# A table of density and minimum optical phonon frequency for crystals of space group Pmm2

I calculated the density and minimum optical phonon frequency of 16 crystals of space group Pmm2 with SevenNet-0. The program used was SevenNet. The results are collected in the table.

| crystal | density (g/cm³) | min. optical phonon at Γ (cm⁻¹) |
|---|---|---|
| ZrPbBi2O6 | 7.5 | -214 |
| WMoO6 | 5.4 | -189 |
| TiPbBi2O6 | 7.3 | -179 |
| CaSe3 | 4.4 | -119 |
| RhRu11 | 12.0 | -107 |
| Mg2HfTiO6 | 4.5 | -62 |
| Sr2SnPbO6 | 6.6 | -50 |
| Hg2Pb2Te2SeS | 6.5 | 10 |
| Zn11Cd | 7.3 | 23 |
| MgZnHg2Te4 | 6.1 | 24 |
| BaSn2PbO6 | 7.7 | 40 |
| Sr2ZrSnO6 | 5.5 | 43 |
| NaLaZr2O6 | 5.0 | 48 |
| CuIrWMo | 15.4 | 58 |
| AlGaSbP | 4.2 | 82 |
| MnFeCo2Ni4 | 8.6 | 115 |

The table spans values of the density from 4.2 g/cm³ to 15.4 g/cm³. The top value is found for CuIrWMo. The bottom value is found for AlGaSbP. There is no obvious pattern linking the density to the minimum optical phonon frequency in these data.

The phonon frequencies are collected in the table. A frequency below zero in the table is really an imaginary frequency. It tells us that this form of the structure is not stable. The calculations say nothing about whether a crystal can be made. Some of the crystals in this list are only on paper.